Crystals that contain cobalt: Fermi velocity, density of states near the Fermi level and net spin moment per atom

Below are 10 crystals that contain cobalt. For each one, the table gives Fermi velocity, density of states near the Fermi level and net spin moment per atom. The values come from r2SCAN calculations in VASP 6.6.1.

\begin{tabular}{lrrr}
\hline
crystal & mean Fermi velocity (×10⁵ m/s) & DOS within 0.2 eV of the Fermi level (states/eV per atom) & net moment per atom (μB) \\
\hline
Al2CoRh (P4/mmm) & 4.992 & 0.25 & 0.09 \\
CoNi2Si (Heusler) & 2.199 & 1.29 & 0.47 \\
CoW (R-3m) & 4.847 & 0.79 & 0.81 \\
CoCu (CsCl type) & 3.694 & 0.88 & 0.88 \\
CoRu2Sn (Heusler) & 3.700 & 0.77 & 1.00 \\
NbCo2Ir (Heusler) & 3.133 & 1.08 & 1.09 \\
CoPt (NiAs type) & 4.053 & 0.91 & 1.16 \\
CoPd (P4/mmm) & 4.317 & 0.80 & 1.20 \\
FeCoNi2 (P4mm) & 3.811 & 0.69 & 1.52 \\
FeCoNi2 (P-3m1) & 3.325 & 0.91 & 1.52 \\
\hline
\end{tabular}

The density of states near the Fermi level ranges from 0.25 states/eV per atom for Al2CoRh to 1.29 states/eV per atom for CoNi2Si. Sort the crystals by density of states near the Fermi level. The Fermi velocity then mostly falls along the list. So a higher density of states near the Fermi level tends to go with a lower Fermi velocity. Compare CoW with FeCoNi2 (P4mm). CoW has the higher density of states near the Fermi level: 0.79 states/eV per atom against 0.69 states/eV per atom. Its Fermi velocity is higher, though: 4.847 ×10⁵ m/s against 3.811 ×10⁵ m/s. CoPt and CoRu2Sn are another exception. The density of states near the Fermi level of CoPt is higher, 0.91 states/eV per atom against 0.77 states/eV per atom. Yet its Fermi velocity is higher: 4.053 ×10⁵ m/s against 3.700 ×10⁵ m/s.